We calculate the work function and density of states near the Fermi level of 6 films that contain rhodium with PBEsol, using SIESTA 5.4.2, and collect the results below. The structures are relaxed with PBE first and then used as they are.

| crystal | crystal structure | film | work function (eV) | DOS within 0.2 eV of the Fermi level (states/eV per atom) |
|---|---|---|---|---|
| Co2Rh(10-10) | CdI2 type | 11.3 Å | 4.437 | 1.316 |
| CoRh(10-10) | R-3m | 6.1 Å | 4.428 | 1.641 |
| Rh3W(0001) | P6_3/mmc | 4.4 Å | 5.076 | 1.385 |
| LaRhSi3(100) | I4mm | 6.4 Å | 3.778 | 0.428 |
| RhSi(010) | P2_1/c | 4.6 Å | 4.771 | 0.420 |
| AlRh(110) | CsCl type | 4.2 Å | 4.731 | 0.577 |

CoRh(10-10) tops the table in density of states near the Fermi level with 1.641 states/eV per atom. RhSi(010) sits at the bottom with 0.420 states/eV per atom. Across the table, the density of states near the Fermi level and the work function vary without a clear connection. Similar densities of states near the Fermi level, 0.428 states/eV per atom for LaRhSi3(100) and 0.420 states/eV per atom for RhSi(010), go with distinct work functions, 3.778 eV and 4.771 eV.